### Results for crystals of four elements: elastic constant C12, minimum optical phonon frequency and elastic constant C44

The table lists the elastic constant C12, minimum optical phonon frequency and elastic constant C44 of 8 crystals of four elements. All values were calculated with SevenNet-0 in SevenNet.

```
crystal,C12 (GPa),min. optical phonon at Γ (cm⁻¹),C44 (GPa)
Hf3Co3SiGe2 (P-6),126.47,78,66.82
ZrSi5Ge3C3 (P3m1),77.85,33,19.10
Cs2AgAsCl6 (Fm-3m),22.47,33,7.93
HfZn2GeO6 (R3),159.28,86,78.57
Ba3Zr2HfO9 (P4/mmm),87.29,62,83.71
Hf2TiP2O (I4/mmm),156.42,57,44.90
Al2NiCuPt (P3m1),123.36,84,35.42
HfZn4SiO8 (I-4),99.83,77,33.71
```

Crystals with a higher minimum optical phonon frequency mostly have a higher elastic constant C12 as well. There are exceptions. Compare Al2NiCuPt with Hf2TiP2O. The minimum optical phonon frequency is higher for Al2NiCuPt (84 cm⁻¹) than for Hf2TiP2O (57 cm⁻¹). Still, the elastic constant C12 of Al2NiCuPt is lower, at 123.36 GPa against 156.42 GPa. The elastic constant C12 is highest for HfZn2GeO6, with 159.28 GPa. It is lowest for Cs2AgAsCl6, with 22.47 GPa.